Calculated mean nearest-neighbour distance, band gap, density and effective electron mass of crystals that contain oxygen

The table below lists the mean nearest-neighbour distance, band gap, density and effective electron mass of 15 crystals that contain oxygen, calculated with PBEsol in VASP. With PBEsol, calculated band gaps tend to fall below the measured values. Whether every crystal listed here can actually be made is not something these calculations reveal, and some are known only on paper.

<table>
<tr><th>crystal</th><th>structure</th><th>mean nearest-neighbour distance (Å)</th><th>band gap (eV)</th><th>density (g/cm³)</th><th>electron mass (mₑ)</th></tr>
<tr><td>HfTiSn2O6</td><td>Amm2</td><td>1.97</td><td>1.922</td><td>6.99</td><td>0.96</td></tr>
<tr><td>NaHf2SbO6</td><td>I-42m</td><td>2.14</td><td>1.833</td><td>7.77</td><td>0.48</td></tr>
<tr><td>Ca2HfGeO6</td><td>P4/mmm</td><td>2.06</td><td>2.434</td><td>5.89</td><td>0.35</td></tr>
<tr><td>ZnAl2O4</td><td>Cmcm</td><td>1.91</td><td>3.455</td><td>5.00</td><td>0.33</td></tr>
<tr><td>Li2O</td><td>Pn-3m</td><td>1.79</td><td>2.676</td><td>1.39</td><td>0.53</td></tr>
<tr><td>Mg4ZrGeO8</td><td>C2/m</td><td>1.96</td><td>2.730</td><td>4.15</td><td>0.39</td></tr>
<tr><td>Lu2TaNbSi4O16</td><td>P-4m2</td><td>1.71</td><td>2.844</td><td>6.40</td><td>1.84</td></tr>
<tr><td>SrMgHfTiO6</td><td>Pmmm</td><td>2.12</td><td>2.099</td><td>5.80</td><td>0.43</td></tr>
<tr><td>ScSbO3</td><td>R-3</td><td>2.08</td><td>2.415</td><td>5.41</td><td>0.74</td></tr>
<tr><td>Zn2SiO4</td><td>spinel</td><td>1.79</td><td>2.500</td><td>5.45</td><td>0.30</td></tr>
<tr><td>BaSrTi2O6</td><td>Imm2</td><td>2.07</td><td>1.964</td><td>5.61</td><td>0.62</td></tr>
<tr><td>Ba3HfAl2O8</td><td>Cm</td><td>2.05</td><td>2.734</td><td>6.95</td><td>0.54</td></tr>
<tr><td>ScIn3Si4O14</td><td>C2</td><td>1.72</td><td>3.179</td><td>4.59</td><td>0.41</td></tr>
<tr><td>Mg6ZnCdO8</td><td>P4/mmm</td><td>2.10</td><td>1.269</td><td>4.67</td><td>0.27</td></tr>
<tr><td>Li2TaNbO6</td><td>C2/c</td><td>1.98</td><td>3.777</td><td>5.34</td><td>1.67</td></tr>
</table>

Among these crystals, the largest band gap belongs to Li2TaNbO6, at 3.777 eV, and the smallest to Mg6ZnCdO8, at 1.269 eV. Where the band gap is larger, the mean nearest-neighbour distance is in most cases smaller. One case against the tendency: Li2TaNbO6, with a larger band gap than Li2O (3.777 eV against 2.676 eV), has a mean nearest-neighbour distance of 1.98 Å, which is larger than the 1.79 Å of Li2O. Likewise, the pair of Ca2HfGeO6 and HfTiSn2O6 does not follow the pattern, since Ca2HfGeO6 has the larger band gap (2.434 eV against 1.922 eV) while its mean nearest-neighbour distance (2.06 Å) is larger than that of HfTiSn2O6 (1.97 Å).